This table covers 12 crystals that contain yttrium. Their density of states near the Fermi level, band gap and mean nearest-neighbour distance come from PBEsol calculations run in VASP. Band gaps from PBEsol typically fall short of measured values.

| crystal | DOS within 0.2 eV of the Fermi level (states/eV per atom) | band gap (eV) | mean nearest-neighbour distance (Å) |
|---|---|---|---|
| YPt2SnP (P4/nmm) | 0.43 | 0.00 | 2.6313 |
| YScAg6 (R-3m) | 0.64 | 0.00 | 2.8335 |
| YPt3B (Pm-3m) | 0.59 | 0.00 | 2.3197 |
| YCu2Ge2 (I4/mmm) | 0.23 | 0.00 | 2.5393 |
| GdYPt2Pb2 (R3m) | 1.09 | 0.00 | 2.8800 |
| YHfCu2Si4 (P4mm) | 0.43 | 0.00 | 2.5394 |
| YTaSi2 (Pmc2_1) | 0.27 | 0.00 | 2.5705 |
| YAl2Ge2 (P-3m1) | 0.31 | 0.00 | 2.6132 |
| YMg2PC (P4mm) | 0.11 | 0.00 | 2.2926 |
| YSc2TiO6 (P4/mmm) | 0.40 | 0.00 | 2.1377 |
| LiYCu4 (F-43m) | 0.61 | 0.00 | 2.6164 |
| YInPt2P (P4/nmm) | 0.65 | 0.00 | 2.6295 |

At 2.8800 Å, the mean nearest-neighbour distance of GdYPt2Pb2 is the largest in the set, and at 2.1377 Å, that of YSc2TiO6 is the smallest. The mean nearest-neighbour distance and the density of states near the Fermi level mostly rise together across the table. The tendency fails for YAl2Ge2 and YPt3B. Although YAl2Ge2 has the larger mean nearest-neighbour distance, 2.6132 Å against 2.3197 Å, its density of states near the Fermi level of 0.31 states/eV per atom is lower than the 0.59 states/eV per atom of YPt3B. The mean nearest-neighbour distance barely differs between YPt3B (2.3197 Å) and YMg2PC (2.2926 Å), while the density of states near the Fermi level does: 0.59 states/eV per atom against 0.11 states/eV per atom.